**Density, band gap and formation energy of crystals of space group P-1**

Table of density, band gap and formation energy for 8 crystals of space group P-1. The calculations were done in VASP 6.6.1 with PBEsol. Mean atomic mass is worked out from the formula, not computed in the runs. Usually the band gaps from PBEsol fall below the measured ones.

| crystal | density (g/cm³) | band gap (eV) | mean atomic mass (u) | formation energy (eV/atom) |
|---|---|---|---|---|
| BaSrCu2O4 | 5.7 | 0.00 | 52 | -1.7699 |
| Ba2ZrHfAg4O8 | 6.5 | 2.05 | 69 | -2.0254 |
| AgSnF6 | 4.7 | 0.00 | 43 | -1.9170 |
| Hf2N2O | 10.8 | 1.88 | 80 | -2.2871 |
| SrGe2O5 | 5.4 | 2.46 | 39 | -2.1785 |
| WMo3 | 12.7 | 0.00 | 118 | -0.0056 |
| NbBiO4 | 7.5 | 2.51 | 61 | -2.2287 |
| Li4V2WMoO8 | 6.5 | 0.00 | 34 | -2.1106 |

Roughly speaking, band gap runs against formation energy: a higher formation energy mostly goes with a smaller band gap. SrGe2O5 and Hf2N2O don't fit this. The formation energy of SrGe2O5 is higher (-2.1785 eV/atom vs. -2.2871 eV/atom), but its band gap of 2.46 eV is larger than the 1.88 eV of Hf2N2O.